Calculated mean nearest-neighbour distance, density and formation energy of crystals that contain indium

Calculated values of mean nearest-neighbour distance, density and formation energy are given below for 7 crystals that contain indium. All calculations used PBE+D3 and were run in Quantum ESPRESSO.

| crystal | mean nearest-neighbour distance (Å) | density (g/cm³) | formation energy (eV/atom) |
|---|---|---|---|
| RbCaInP2 (P-4m2) | 2.87 | 2.993 | -0.59 |
| BaIn2 (P4/nmm) | 3.28 | 5.957 | -0.50 |
| AlGaInP3 (P3m1) | 2.39 | 3.794 | -0.42 |
| AlInP2 (R3m) | 2.41 | 3.664 | -0.42 |
| AlGaInSb3 (P3m1) | 2.70 | 5.078 | -0.13 |
| RbInPbP2 (P-4m2) | 2.93 | 4.257 | -0.08 |
| AlIn (WC type) | 3.13 | 5.413 | 0.21 |

- A larger mean nearest-neighbour distance tends to go with a higher density, although not in every case.
- Compare RbCaInP2 with AlGaInP3: mean nearest-neighbour distance 2.87 Å against 2.39 Å, density 2.993 g/cm³ against 3.794 g/cm³. Here the larger mean nearest-neighbour distance comes with a lower density, contrary to the tendency.
- For the 4 entries that contain phosphorus, the mean density is 3.677 g/cm³. The remaining entries have a mean of 5.483 g/cm³.
- At the top of the range for density is BaIn2, with 5.957 g/cm³. At the bottom is RbCaInP2, with 2.993 g/cm³.